**Computed density of states near the Fermi level and surface energy of films with (110) faces**

Using PBEsol in GPAW 26.7.0, we computed the density of states near the Fermi level and surface energy of 8 films with (110) faces. The table summarizes these results.

```
crystal       crystal structure    film  DOS within 0.2 eV of the Fermi level (states/eV per atom)  surface energy (J/m²)
TaMo(110)             CsCl type   4.5 Å                                                        1.3                    3.0
CrB4(110)                  Immm   7.3 Å                                                        0.4                    2.7
AlCo2Rh(110)               Pmmm   6.3 Å                                                        1.2                    1.9
CdO(110)              rock salt   9.9 Å                                                        0.2                    1.4
Al2Cu(110)                 Pmmm   4.3 Å                                                        0.5                    1.1
AlPt(110)                P4/mmm  18.1 Å                                                        0.3                    1.0
RhPb(110)             CsCl type   4.7 Å                                                        0.9                    0.6
AgSe(110)           zinc blende  10.3 Å                                                        0.9                    0.3
```

At 3.0 J/m², TaMo(110) shows the highest surface energy of the set. AgSe(110) shows the lowest, with 0.3 J/m². We find no clear trend between the density of states near the Fermi level and the surface energy.